### Films that contain gallium compared by work function and density of states near the Fermi level

The following table collects calculated work function and density of states near the Fermi level for 12 films that contain gallium. We obtain them with PBEsol in GPAW 26.7.0. PBE provides the relaxed crystal structures that these calculations start from.

| crystal | crystal structure | film | work function (eV) | DOS within 0.2 eV of the Fermi level (states/eV per atom) |
|---|---|---|---|---|
| HfGa(11-20) | WC type | 9.4 Å | 3.25 | 0.854 |
| Hf2Ga(101) | I4/mcm | 6.2 Å | 3.86 | 0.813 |
| GaHg2PtPb2(11-20) | R-3m | 9.5 Å | 4.19 | 0.413 |
| GaHg(001) | P2_13 | 11.4 Å | 4.24 | 0.311 |
| Li5Ga6In4Ru5(110) | – | 11 Å, In at the surface | 4.29 | 0.523 |
| LiGa2Ru(110) | – | 11 Å, Ga at the surface | 4.30 | 0.462 |
| YGa2(11-20) | P6/mmm | 8.5 Å | 4.35 | 0.786 |
| TiGa3(100) | I4/mmm | 7.6 Å | 4.46 | 0.756 |
| Ga3Ni2(0001) | P-3m1 | 4.9 Å | 4.67 | 0.558 |
| GaPt(001) | P2_13 | 9.9 Å | 4.70 | 0.319 |
| GaNi2As(100) | Pmn2_1 | 6.9 Å | 4.73 | 0.541 |
| Li2GaPTe(110) | P4/mmm | 5.1 Å | 5.03 | 0.534 |

The lowest density of states near the Fermi level belongs to GaHg(001) (0.311 states/eV per atom), the highest density of states near the Fermi level to HfGa(11-20) (0.854 states/eV per atom). Knowing the work function of a crystal in this table tells us little about its density of states near the Fermi level. A similar work function, 4.70 eV for GaPt(001) and 4.73 eV for GaNi2As(100), does not bring a similar density of states near the Fermi level. The values are 0.319 states/eV per atom and 0.541 states/eV per atom.